For 10 arsenic-doped crystals, the substitution energy and distance to the site's neighbours were computed at the PBE+D3(BJ) level with VASP. The results are collected in the table.

```
crystal    crystal structure                      defect  substitution energy (eV)  mean distance to neighbours (Å)
MoSeS                  P-3m1  As-doped, cell of 36 atoms                       1.8                             2.53
WMoSe4                 P-3m1  As-doped, cell of 36 atoms                       1.5                             2.54
Ga3InSe3S               P3m1  As-doped, cell of 32 atoms                       1.4                             2.42
TiMoSe4                P-6m2  As-doped, cell of 24 atoms                       1.4                             2.54
SnS2                  P6_3mc  As-doped, cell of 24 atoms                       2.0                             2.74
ZrHfSeS3                P3m1  As-doped, cell of 36 atoms                       2.3                             2.68
Ti2Se3S                 P3m1  As-doped, cell of 24 atoms                       1.4                             2.55
HfSnSe3S                P3m1  As-doped, cell of 24 atoms                       2.0                             2.70
TaMoS4                  Pmmn  As-doped, cell of 24 atoms                       2.4                             2.61
Sb2Te2Se                  P1  As-doped, cell of 30 atoms                       0.6                             2.93
```

The substitution energy and the distance to the site's neighbours do not appear to be related in any clear way here. The largest distance to the site's neighbours in the table is found for As-doped Sb2Te2Se (2.93 Å), the smallest for As-doped Ga3InSe3S (2.42 Å).

Defect energies are given for neutral defects, with atoms exchanged with the pure elements.